For each of 11 single layers, the band gap and ionisation energy given in the table were obtained from PW91 calculations carried out with GPAW 26.7.0.

| crystal | band gap (eV) | ionisation energy (eV) |
|---|---|---|
| ZnCdCl4 | 4.023 | 7.93 |
| W3MoSe8 | 1.473 | 5.23 |
| InCl3 | 3.756 | 8.25 |
| Ge6Te5S | 0.971 | 4.38 |
| BP | 0.906 | 5.15 |
| GaN | 1.884 | 5.38 |
| W3MoTe8 | 1.052 | 4.81 |
| AlP | 2.295 | 5.38 |
| GaP | 0.979 | 5.37 |
| Mg2SnBr6 | 2.980 | 6.47 |
| GeTe | 0.882 | 4.31 |

The largest band gap in the table belongs to ZnCdCl4, with 4.023 eV. At the other end of the range lies GeTe, with 0.882 eV. A positive relation between ionisation energy and band gap is apparent. Crystals whose ionisation energy is higher generally have a larger band gap, though not in every case.

One departure from the trend concerns InCl3 and ZnCdCl4. With 8.25 eV against 7.93 eV, InCl3 has the higher ionisation energy, but its band gap (3.756 eV) is smaller than that of ZnCdCl4 (4.023 eV). Although AlP and GaP are close in ionisation energy, at 5.38 eV and 5.37 eV, their band gap differs markedly, being 2.295 eV and 0.979 eV respectively. Crystals that contain tellurium, 3 in number, show a mean band gap of 0.968 eV, while the others show 2.287 eV.